The transverse speed of sound and volume per atom of 15 crystals that contain germanium were calculated with GFN1-xTB, using tblite 0.8.0, and are collected in the table.

```
crystal           transverse speed of sound (km/s)  volume per atom (Å³)
GeSn (P-3m1)                                   1.5                 28.55
Ge5Sn7 (P3m1)                                  1.5                 29.63
TaSi3Ge4 (Amm2)                                1.9                 22.73
Si7Ge2Sn7 (P3m1)                               2.0                 26.88
SiGe2Sn3 (Imm2)                                2.0                 28.14
Si3Ge3Sn2 (P3m1)                               2.0                 25.11
Ge4Sn (I-4m2)                                  2.3                 25.81
Si3GeSn2 (Imm2)                                2.4                 25.51
Si3Ge5SnPb (P1)                                2.5                 25.42
Si5Ge5Sn2 (P3m1)                               2.5                 24.53
Si5Ge6Sn (Pm)                                  3.0                 23.79
SiGe (wurtzite)                                3.3                 23.16
Ge5PbC6 (P3m1)                                 3.8                 13.13
Si2GeC (P-4m2)                                 4.3                 16.31
GeC (P3m1)                                     4.4                 12.42
```

The volume per atom ranges from 12.42 Å³ for GeC to 29.63 Å³ for Ge5Sn7. There is a general tendency for the transverse speed of sound to decrease as the volume per atom increases. The tendency does not hold for Si3GeSn2 and TaSi3Ge4. Although Si3GeSn2 has the larger volume per atom of the two (25.51 Å³, 22.73 Å³), its transverse speed of sound of 2.4 km/s is higher than the 1.9 km/s of TaSi3Ge4. The 3 crystals that contain carbon have a mean volume per atom of 13.95 Å³. The others average 25.77 Å³. TaSi3Ge4 and SiGe have nearly the same volume per atom (22.73 Å³ and 23.16 Å³) but clearly different transverse speeds of sound (1.9 km/s and 3.3 km/s).